**Calculated Debye temperature, elastic constant C44 and longitudinal speed of sound of crystals of space group P4/mmm**

The following table collects calculated values of the Debye temperature, elastic constant C44 and longitudinal speed of sound for 16 crystals of space group P4/mmm. Each value was obtained with PBEsol, as implemented in VASP.

```
crystal,elastic Debye temperature (K),C44 (GPa),longitudinal speed of sound (km/s)
TaCo6W,517,198.8,6.21
NbMoC2,738,162.5,8.51
NbAlC2,797,147.8,9.05
Y2Sc5GaN8,746,139.8,8.60
NiPd,393,122.9,5.41
SrCaTi2O6,723,102.2,8.58
Al5RhW2,406,96.2,5.68
BaNaNb2O6,609,84.0,7.63
In2CoNi,321,79.9,4.70
CuPbO2,322,37.7,4.51
Hg2Pd,174,36.1,3.10
Rb2Zr2O5,377,35.9,5.45
SrZrSeO2,430,30.9,6.08
Cd3SnTe4,201,19.6,3.47
NaPb3,106,13.8,2.31
Cs2CuSbF6,206,12.2,3.09
```

The elastic constant C44 ranges from 12.2 GPa for Cs2CuSbF6 to 198.8 GPa for TaCo6W. In general, the Debye temperature rises with the elastic constant C44, though not in every case.

The tendency does not hold for In2CoNi and SrZrSeO2. Of the two, In2CoNi has the higher elastic constant C44, at 79.9 GPa compared with 30.9 GPa. Its Debye temperature, however, is lower: 321 K compared with 430 K. The mean elastic constant C44 is 131.4 GPa for the 3 crystals that contain niobium. It is 71.2 GPa for all other crystals in the table.